The calculations used PBEsol as implemented in VASP 6.6.1. They were carried out for 8 point defects in crystals that contain mercury. The table gives the resulting defect formation energy and maximum gap near the Fermi level.

\begin{tabular}{lrrrr}
\hline
crystal & crystal structure & defect & defect formation energy (eV) & max. gap near the Fermi level (eV) \\
\hline
Mg2ZnHg2Te5 & Cm & Mg interstitial, cell of 31 atoms & -0.40 & 0.80 \\
Cd3HgSe4 & R3m & Se vacancy (site 1 of 4), cell of 31 atoms & 2.76 & 0.46 \\
Zn3Hg2S5 & R3m & Hg-on-S antisite (site 2 of 5), cell of 30 atoms & 3.98 & 0.47 \\
Cd2HgS3 & P3m1 & Cd vacancy (site 1 of 4), cell of 35 atoms & 3.74 & 0.43 \\
Zn6CdHgS8 & P3m1 & S vacancy (site 1 of 8), cell of 47 atoms & 1.88 & 0.83 \\
CdHgTeS & R3m & Cd interstitial, cell of 29 atoms & 0.59 & 0.27 \\
VGaHg4O8 & F222 & Hg vacancy (site 1 of 2), cell of 27 atoms & 3.08 & 1.28 \\
ZnHgTeSe & R3m & Te interstitial, cell of 29 atoms & 1.90 & 0.43 \\
\hline
\end{tabular}

The defect formation energies and the maximum gaps near the Fermi level of these crystals appear unrelated. The largest maximum gap near the Fermi level in the table belongs to the Hg vacancy in VGaHg4O8, with 1.28 eV. The smallest belongs to the Cd interstitial in CdHgTeS, with 0.27 eV. Defect charge: neutral. Reference for exchanged atoms: the pure elements.